**Longitudinal speed of sound, volume per atom, bulk modulus and shear modulus of crystals that contain oxygen**

The table contains 15 crystals that contain oxygen. For each crystal it shows the longitudinal speed of sound, volume per atom, bulk modulus and shear modulus, calculated with SevenNet-0 in SevenNet 0.13.0.

| crystal | longitudinal speed of sound (km/s) | volume per atom (Å³) | bulk modulus (GPa) | shear modulus (GPa) |
|---|---|---|---|---|
| Ti2AlO5 (Cmcm) | 8.247 | 11.148 | 177.4 | 59 |
| HfSi2GeO8 (Pmmm) | 8.134 | 9.662 | 243.5 | 127 |
| Ca2TiMnO6 (Fm-3m) | 7.918 | 11.298 | 148.2 | 82 |
| Zr2SiSnO8 (Pmmm) | 7.792 | 11.832 | 209.5 | 86 |
| ZrGeO4 (Cmmm) | 7.695 | 11.499 | 195.8 | 97 |
| YAl2GaO6 (R3) | 7.531 | 10.354 | 175.9 | 79 |
| ZrGe2SnO8 (Cmmm) | 7.446 | 11.324 | 195.3 | 99 |
| Mg3In2SiO8 (Cm) | 6.711 | 11.773 | 135.6 | 54 |
| Sr2TiTaO6 (Fm-3m) | 6.466 | 12.922 | 163.2 | 79 |
| La2ScAlO6 (C2/m) | 6.401 | 12.324 | 158.4 | 66 |
| LiSc2NbO6 (Pm) | 5.699 | 14.165 | 73.4 | 27 |
| SnPbB2O6 (R-3) | 5.099 | 12.480 | 99.7 | 40 |
| LuNiAg2O4 (C2/m) | 4.193 | 14.056 | 102.0 | 23 |
| Cu3AgO2 (R-3m) | 3.777 | 14.035 | 77.9 | 11 |
| KBa4Bi3O (I4/mcm) | 2.616 | 39.868 | 23.1 | 12 |

The largest volume per atom in the table belongs to KBa4Bi3O (39.868 Å³), and the smallest to HfSi2GeO8 (9.662 Å³). When the crystals are compared by volume per atom, those with a larger volume per atom mostly have a lower longitudinal speed of sound.

Compare Zr2SiSnO8 and ZrGe2SnO8. Zr2SiSnO8 has the larger volume per atom, 11.832 Å³ against 11.324 Å³. Its longitudinal speed of sound, however, is higher: 7.792 km/s against 7.446 km/s. A further exception is Ca2TiMnO6 compared with YAl2GaO6. The volume per atom of Ca2TiMnO6 is larger (11.298 Å³ versus 10.354 Å³), while its longitudinal speed of sound is higher (7.918 km/s versus 7.531 km/s).